## Formation energy and minimum direct gap calculated for crystals that contain titanium

The table gives the formation energy and minimum direct gap calculated for 10 crystals that contain titanium. The calculations were performed with CP2K at the PBE level. The values of the mean atomic mass follow from the formula of each crystal and are not computed quantities.

<table>
<tr><th>crystal</th><th>mean atomic mass (u)</th><th>formation energy (eV/atom)</th><th>minimum direct gap (eV)</th></tr>
<tr><td>HfTiS4 (P-4m2)</td><td>59.1</td><td>-1.184</td><td>0.35</td></tr>
<tr><td>TiSiPb2O6 (P4/mmm)</td><td>58.6</td><td>-2.047</td><td>1.37</td></tr>
<tr><td>Li2TiZnO4 (P-6m2)</td><td>23.9</td><td>-2.176</td><td>0.81</td></tr>
<tr><td>TiSnO3 (Amm2)</td><td>42.9</td><td>-2.241</td><td>2.02</td></tr>
<tr><td>TiZnO3 (R3c)</td><td>32.2</td><td>-2.351</td><td>2.94</td></tr>
<tr><td>Ti2GeO6 (C222)</td><td>29.4</td><td>-2.487</td><td>3.61</td></tr>
<tr><td>CsLaTi2O6 (P4/mmm)</td><td>46.4</td><td>-2.874</td><td>1.67</td></tr>
<tr><td>BaCaTi2O6 (Pmm2)</td><td>36.9</td><td>-3.090</td><td>2.65</td></tr>
<tr><td>ZrTiO4 (C2/m)</td><td>33.8</td><td>-3.217</td><td>2.89</td></tr>
<tr><td>HfTiO4 (Pmn2_1)</td><td>48.4</td><td>-3.255</td><td>3.45</td></tr>
</table>

- A tendency for the formation energy to be lower in crystals whose minimum direct gap is larger can be seen in the table.
- An exception is found for Ti2GeO6 and ZrTiO4. The minimum direct gap of Ti2GeO6 is larger (3.61 eV against 2.89 eV), yet its formation energy is higher (-2.487 eV/atom against -3.217 eV/atom).
- For TiZnO3 and ZrTiO4, the minimum direct gap is practically identical, at 2.94 eV and 2.89 eV, whereas the formation energy differs markedly, at -2.351 eV/atom and -3.217 eV/atom.